# Table of ionisation energy and minimum direct gap for films with (111) faces that contain silicon

The table lists the ionisation energy and minimum direct gap of 6 films with (111) faces that contain silicon, calculated with PBE in GPAW 26.7.0.

| crystal | crystal structure | film | ionisation energy (eV) | minimum direct gap (eV) |
|---|---|---|---|---|
| Si3H(111) | – | 10 Å, H-capped, H at the surface | 4.839 | 1.742 |
| Si(111) | diamond | 15.7 Å, H-capped | 4.750 | 1.597 |
| Si3Cl(111) | – | 10 Å, H-capped, Cl at the surface | 5.773 | 1.487 |
| Si4F(111) | – | 13 Å, H-capped, F at the surface | 6.619 | 1.467 |
| Si3Br(111) | – | 10 Å, H-capped, Br at the surface | 5.367 | 1.447 |
| Si3F(111) | – | 10 Å, H-capped, F at the surface | 6.638 | 1.317 |

On the whole, a higher ionisation energy goes with a smaller minimum direct gap. Si3H(111) and Si(111) go against this tendency: Si3H(111) has the higher ionisation energy of the two (4.839 eV against 4.750 eV), yet its minimum direct gap, 1.742 eV, is larger than that of Si(111), 1.597 eV. The minimum direct gap ranges from 1.317 eV for Si3F(111) to 1.742 eV for Si3H(111).